Computed lattice parameter c and volume per atom across crystals of space group C222 that contain oxygen

The table lists the lattice parameter c and volume per atom of 12 crystals of space group C222 that contain oxygen, calculated with PBE in GPAW.

```
crystal	c (Å)	volume per atom (Å³)
HfNb2O6	6.971	23.73
ZrTi2O6	6.489	21.78
Ti2SnO6	6.442	21.34
HfV2O6	6.428	20.87
ZrGe2O6	6.300	19.91
Ge2SnO6	6.199	18.93
TiGe2O6	6.115	18.31
Sn2CO6	6.051	16.75
Si2GeO6	5.725	15.11
Zr2HfTiO8	5.609	13.73
ZrTi3O8	5.456	12.39
GeC2O6	5.191	10.78
```

Of all entries, HfNb2O6 has the largest lattice parameter c, 6.971 Å, and GeC2O6 the smallest, 5.191 Å. Ranking the crystals by volume per atom gives the same ranking as by lattice parameter c, without exception. Compared with measurement, PBE usually gives slightly larger volumes and therefore slightly lower densities.